This log entry collects the maximum atomic spin moment and gap between filled and empty levels of 7 point defects in crystals that contain sulfur, calculated at the r2SCAN level in VASP. Structures were relaxed beforehand with PBEsol.

```json
[
  {"crystal": "AlGa5Se3S3", "crystal structure": "–", "defect": "Se-on-Ga antisite (next to 1 Al, 2 S and 1 Se), sheet, cell of 36 atoms", "max. spin moment of an atom (μB)": 0.142, "gap between filled and empty levels (eV)": 0.23},
  {"crystal": "Be3CdSe3S", "crystal structure": "R3m", "defect": "Sb-doped, cell of 32 atoms", "max. spin moment of an atom (μB)": 0.253, "gap between filled and empty levels (eV)": 0.42},
  {"crystal": "Al2CdS4", "crystal structure": "I-4", "defect": "Cd vacancy, cell of 34 atoms", "max. spin moment of an atom (μB)": 0.258, "gap between filled and empty levels (eV)": 0.00},
  {"crystal": "LuVS4", "crystal structure": "I4_1/amd", "defect": "Mo-doped, cell of 36 atoms", "max. spin moment of an atom (μB)": 0.475, "gap between filled and empty levels (eV)": 0.00},
  {"crystal": "Zn2Cd3Se2S3", "crystal structure": "Cm", "defect": "Bi-doped, cell of 30 atoms", "max. spin moment of an atom (μB)": 0.413, "gap between filled and empty levels (eV)": 0.25},
  {"crystal": "Na3AuS2", "crystal structure": "R-3c", "defect": "25% As", "max. spin moment of an atom (μB)": 0.308, "gap between filled and empty levels (eV)": 0.00},
  {"crystal": "Li2VCuS4", "crystal structure": "P-42m", "defect": "Mo-doped, cell of 32 atoms", "max. spin moment of an atom (μB)": 0.683, "gap between filled and empty levels (eV)": 0.28}
]
```

The 3 crystals that contain selenium have a mean gap between filled and empty levels of 0.30 eV, against 0.07 eV for the rest. No clear relation between gap between filled and empty levels and maximum atomic spin moment shows up in this table.